We calculated the volume per atom, band gap and formation energy of 16 crystals of space group Cmcm. The method was revPBE, and the program was SIESTA. The results are in the table. No calculation was needed for the mean atomic mass. The formula fixed it.

```
crystal    mean atomic mass (u)  volume per atom (Å³)  band gap (eV)  formation energy (eV/atom)
V3N5                         28                  10.9            0.0                     -0.6678
MgTi2O4                      26                  10.2            0.0                     -2.7372
CaTi2O4                      29                  11.2            0.0                     -2.8986
YRe2SiC                     100                  15.9            0.0                     -0.4952
Zn2InN                       65                  17.3            0.0                      0.1396
ZrCu                         77                  17.9            0.0                     -0.1012
YRe2GeC                     109                  16.6            0.0                     -0.2695
InCd2N                       88                  21.3            0.0                      0.3619
Nb3N5                        44                  13.2            0.8                     -0.9901
Ta3N5                        77                  13.1            1.2                     -1.1793
CaTi2PbO6                    44                  12.2            1.4                     -2.7269
BaCaTi2O6                    37                  12.6            1.8                     -3.1321
SrCaTi2O6                    32                  12.0            2.0                     -3.1829
SrO2                         40                  18.0            2.7                     -1.9761
VInO4                        38                  14.5            2.8                     -2.0541
TaInO4                       60                  15.7            2.9                     -2.1966
```

We saw a tendency in the table. Where the volume per atom was larger, the mean atomic mass was mostly higher too. Compare SrO2 with Ta3N5. The volume per atom of SrO2 was 18.0 Å³, that of Ta3N5 was 13.1 Å³. The mean atomic mass came to 40 u and 77 u. So the mean atomic mass of SrO2 was lower, against the tendency. The volume per atom was almost equal for ZrCu (17.9 Å³) and SrO2 (18.0 Å³). The mean atomic mass was not: 77 u and 40 u.